## Results for scandium vacancies: defect formation energy, maximum shift of a host atom, outward shift of the neighbours and maximum gap near the Fermi level

We calculated defect formation energy, maximum shift of a host atom, outward shift of the neighbours and maximum gap near the Fermi level for 13 scandium vacancies with PBEsol. The unnamed code was used for all runs. The results are listed below.

```json
[
  {"crystal": "Sc3Zn2InO8", "crystal structure": "Cm", "defect": "Sc vacancy (site 1 of 3), cell of 27 atoms", "defect formation energy (eV)": 12.1, "max. shift of a host atom (Å)": 0.68, "mean outward shift of neighbours (Å)": 0.238, "max. gap near the Fermi level (eV)": 2.38},
  {"crystal": "SrSc2O4", "crystal structure": "Cmcm", "defect": "Sc vacancy, cell of 41 atoms", "defect formation energy (eV)": 12.9, "max. shift of a host atom (Å)": 0.31, "mean outward shift of neighbours (Å)": 0.174, "max. gap near the Fermi level (eV)": 2.73},
  {"crystal": "Sc3InN4", "crystal structure": "Cmmm", "defect": "Sc vacancy (site 1 of 2), cell of 31 atoms", "defect formation energy (eV)": 9.3, "max. shift of a host atom (Å)": 0.16, "mean outward shift of neighbours (Å)": 0.160, "max. gap near the Fermi level (eV)": 0.84},
  {"crystal": "Sc3AlIn2N6", "crystal structure": "P31m", "defect": "Sc vacancy, cell of 35 atoms", "defect formation energy (eV)": 10.4, "max. shift of a host atom (Å)": 0.23, "mean outward shift of neighbours (Å)": 0.156, "max. gap near the Fermi level (eV)": 1.00},
  {"crystal": "Sc6InN7", "crystal structure": "C2/m", "defect": "Sc vacancy (site 1 of 3), cell of 27 atoms", "defect formation energy (eV)": 9.6, "max. shift of a host atom (Å)": 0.16, "mean outward shift of neighbours (Å)": 0.147, "max. gap near the Fermi level (eV)": 0.94},
  {"crystal": "Sc3AlN4", "crystal structure": "C2/m", "defect": "Sc vacancy (site 1 of 2), cell of 31 atoms", "defect formation energy (eV)": 9.2, "max. shift of a host atom (Å)": 0.20, "mean outward shift of neighbours (Å)": 0.136, "max. gap near the Fermi level (eV)": 0.76},
  {"crystal": "Sc3AlGaN5", "crystal structure": "Cm", "defect": "Sc vacancy (site 2 of 3), cell of 29 atoms", "defect formation energy (eV)": 9.1, "max. shift of a host atom (Å)": 0.16, "mean outward shift of neighbours (Å)": 0.123, "max. gap near the Fermi level (eV)": 1.32},
  {"crystal": "Sc7AlN8", "crystal structure": "C2/m", "defect": "Sc vacancy (site 1 of 4), cell of 31 atoms", "defect formation energy (eV)": 9.7, "max. shift of a host atom (Å)": 0.16, "mean outward shift of neighbours (Å)": 0.121, "max. gap near the Fermi level (eV)": 0.51},
  {"crystal": "Sc3Al2InN6", "crystal structure": "P3m1", "defect": "Sc vacancy (site 3 of 3), cell of 47 atoms", "defect formation energy (eV)": 9.1, "max. shift of a host atom (Å)": 0.12, "mean outward shift of neighbours (Å)": 0.118, "max. gap near the Fermi level (eV)": 0.65},
  {"crystal": "LaScO3", "crystal structure": "Pnma", "defect": "Sc vacancy, cell of 39 atoms", "defect formation energy (eV)": 13.7, "max. shift of a host atom (Å)": 0.22, "mean outward shift of neighbours (Å)": 0.111, "max. gap near the Fermi level (eV)": 3.88},
  {"crystal": "LaSc2S4I", "crystal structure": "P4/mmm", "defect": "Sc vacancy, cell of 31 atoms", "defect formation energy (eV)": 7.4, "max. shift of a host atom (Å)": 0.09, "mean outward shift of neighbours (Å)": 0.085, "max. gap near the Fermi level (eV)": 1.22},
  {"crystal": "Sc2Se3", "crystal structure": "R-3", "defect": "Sc vacancy (site 2 of 3), cell of 39 atoms", "defect formation energy (eV)": 7.0, "max. shift of a host atom (Å)": 0.07, "mean outward shift of neighbours (Å)": 0.047, "max. gap near the Fermi level (eV)": 0.86},
  {"crystal": "ScAlN2", "crystal structure": "P4/mmm", "defect": "Sc vacancy, cell of 31 atoms", "defect formation energy (eV)": 9.3, "max. shift of a host atom (Å)": 0.08, "mean outward shift of neighbours (Å)": 0.043, "max. gap near the Fermi level (eV)": 1.42}
]
```

The largest outward shift of the neighbours is found for the Sc vacancy in Sc3Zn2InO8, with 0.238 Å. The smallest is found for the Sc vacancy in ScAlN2, with 0.043 Å. In most cases, the crystal with the larger outward shift of the neighbours also has the larger maximum shift of a host atom. An exception: the Sc vacancy in Sc3InN4 has a larger outward shift of the neighbours than the Sc vacancy in LaScO3 (0.160 Å against 0.111 Å), yet its maximum shift of a host atom of 0.16 Å is smaller than the 0.22 Å of the Sc vacancy in LaScO3. The mean outward shift of the neighbours is 0.174 Å for crystals that contain oxygen, of which there are 3. For the rest it is 0.114 Å.

Defect energies are given for neutral defects. Atoms are exchanged with the pure elements.